### A table of density of states near the Fermi level and Fermi velocity for crystals that contain nitrogen

We calculated the density of states near the Fermi level and Fermi velocity of 9 crystals that contain nitrogen using rev-vdW-DF2 as implemented in Quantum ESPRESSO. The table below collects the values. The atomic positions and cells came from an earlier relaxation with PBEsol. No calculation was needed for the mean atomic mass, which followed from each formula.

| crystal | DOS within 0.2 eV of the Fermi level (states/eV per atom) | mean Fermi velocity (×10⁵ m/s) | mean atomic mass (u) |
|---|---|---|---|
| MgN2 (I4/mmm) | 0.5 | 4.24 | 17.44 |
| ZnN2 (I4/mmm) | 0.6 | 5.57 | 31.13 |
| SrN2 (I4/mmm) | 0.5 | 5.24 | 38.54 |
| AlGaAsN (P3m1) | 0.2 | 3.91 | 46.41 |
| Zr2CN (R-3m) | 0.3 | 8.11 | 52.12 |
| ZrN (rock salt) | 0.3 | 10.34 | 52.62 |
| InFePN (Pmm2) | 0.5 | 3.79 | 53.91 |
| AlGaSbN (P3m1) | 0.3 | 8.12 | 58.12 |
| TaNbN2 (P-6m2) | 0.2 | 4.57 | 75.47 |

Knowing the mean atomic mass of a crystal here said little about its Fermi velocity. At one end of the range was ZrN, with a Fermi velocity of 10.34 ×10⁵ m/s. At the other was InFePN, with 3.79 ×10⁵ m/s.